Listed below are the isotopically pure lattice thermal conductivity at 300 K and minimum optical phonon frequency of 12 crystals of three elements. The numbers come from calculations with PBEsol as the method and GPAW 26.7.0 as the code.

| crystal | structure | lattice thermal conductivity at 300 K, single isotopes (W/(m K)) | min. optical phonon at Γ (cm⁻¹) |
|---|---|---|---|
| BNO4 | I-4 | 75 | 304.9 |
| Be2SeS | I-42d | 74 | 155.8 |
| AlBP2 | R3m | 62 | 128.7 |
| Al2GaAs3 | Imm2 | 39 | 80.4 |
| Mg2GeO4 | spinel | 34 | 201.7 |
| MgCdS2 | P-4m2 | 11 | 81.0 |
| RbYS2 | R-3m | 4 | 78.3 |
| Cs2PtS2 | Immm | 3 | 47.8 |
| CaClF | P4/nmm | 3 | 140.4 |
| BaLiBi | P-6m2 | 3 | 63.4 |
| TlBiS2 | R-3m | 1 | 43.8 |
| K2PtCl4 | P4/mmm | 1 | 78.6 |

Crystals with a higher minimum optical phonon frequency tend to have a higher isotopically pure lattice thermal conductivity at 300 K as well. Compare CaClF with Al2GaAs3: although CaClF has the higher minimum optical phonon frequency, 140.4 cm⁻¹ as opposed to 80.4 cm⁻¹, its isotopically pure lattice thermal conductivity at 300 K (3 W/(m K)) is lower than that of Al2GaAs3 (39 W/(m K)). The highest minimum optical phonon frequency in this set belongs to BNO4 (304.9 cm⁻¹) and the lowest to TlBiS2 (43.8 cm⁻¹).